Calculated defect formation energy, outward shift of the neighbours and maximum shift of a host atom of point defects in crystals that contain germanium

This entry collects the defect formation energy, outward shift of the neighbours and maximum shift of a host atom of 18 point defects in crystals that contain germanium. The values are results of MACE-MPA-0+D3(BJ) calculations performed with MACE.

| crystal | crystal structure | defect | defect formation energy (eV) | mean outward shift of neighbours (Å) | max. shift of a host atom (Å) |
|---|---|---|---|---|---|
| Ti2Pt2SiGe | R3m | Si vacancy, cell of 23 atoms | 3.58 | 0.032 | 0.034 |
| Cu2HgGeS4 | I-42m | Ge-on-Hg antisite, +1.5% biaxial strain in the (001) plane, cell of 32 atoms | 0.44 | 0.059 | 0.060 |
| GeO2 | P4_2/mnm | Ge vacancy, cell of 23 atoms | 5.48 | 0.051 | 0.076 |
| Si2GeN4 | Cc | Ge-on-Si antisite (site 2 of 2), cell of 28 atoms | 2.35 | 0.090 | 0.096 |
| Fe4Si3Ge | R3 | Fe-on-Si antisite, cell of 32 atoms | 1.92 | −0.001 | 0.101 |
| Mg2TiGeO6 | R3 | Ti-on-Mg antisite (site 1 of 2), cell of 40 atoms | −0.32 | −0.077 | 0.104 |
| Zr2SiGeO8 | Cmm2 | Zr vacancy (site 2 of 2), cell of 23 atoms | 14.48 | 0.083 | 0.123 |
| Co4Si3Ge | R3 | Co vacancy (next to 6 Co, 2 Ge and 5 Si), cell of 31 atoms | 1.53 | −0.041 | 0.137 |
| Si5GeN8 | Pm | Si vacancy (site 3 of 5), cell of 27 atoms | 11.86 | 0.097 | 0.172 |
| Si3GeO8 | Immm | Si vacancy (site 1 of 2), cell of 47 atoms | 14.07 | 0.108 | 0.193 |
| LiNbGeO5 | Pnma | Li-on-Nb antisite, cell of 32 atoms | 10.93 | 0.023 | 0.200 |
| ScNbGe2O8 | I-4 | O vacancy (site 1 of 2), cell of 23 atoms | 3.91 | −0.233 | 0.235 |
| Sr3GeO5 | P-43m | Ge vacancy, cell of 35 atoms | 10.18 | 0.272 | 0.272 |
| La3CuGeSe7 | P6_3 | Se vacancy (site 3 of 3), cell of 23 atoms | 1.80 | −0.391 | 0.398 |
| SiGe4SnN8 | R3m | N vacancy (next to 2 Ge, 1 Si and 1 Sn), cell of 27 atoms | 2.61 | −0.024 | 0.402 |
| Zr3GeO8 | Cmmm | Zr vacancy (site 1 of 2), cell of 23 atoms | 15.31 | 0.168 | 0.407 |
| PbGeO3 | cubic perovskite | Ge vacancy, cell of 39 atoms | 5.05 | 0.164 | 0.440 |
| Sr4CdHgGe2 | R-3m | Sr vacancy (next to 1 Cd, 4 Ge and 3 Hg), cell of 31 atoms | 1.67 | −0.482 | 3.317 |

As a rule, the outward shift of the neighbours and the defect formation energy rise together in this table, although individual crystals may depart from this. Compare the Ge-on-Hg antisite in Cu2HgGeS4 and the O vacancy in ScNbGe2O8: the outward shift of the neighbours is larger for the Ge-on-Hg antisite in Cu2HgGeS4 (0.059 Å against −0.233 Å), whereas the defect formation energy of the Ge-on-Hg antisite in Cu2HgGeS4 is lower (0.44 eV against 3.91 eV). This does not follow the tendency.

The energies given here are for neutral defects and assume exchange of atoms with the pure elements.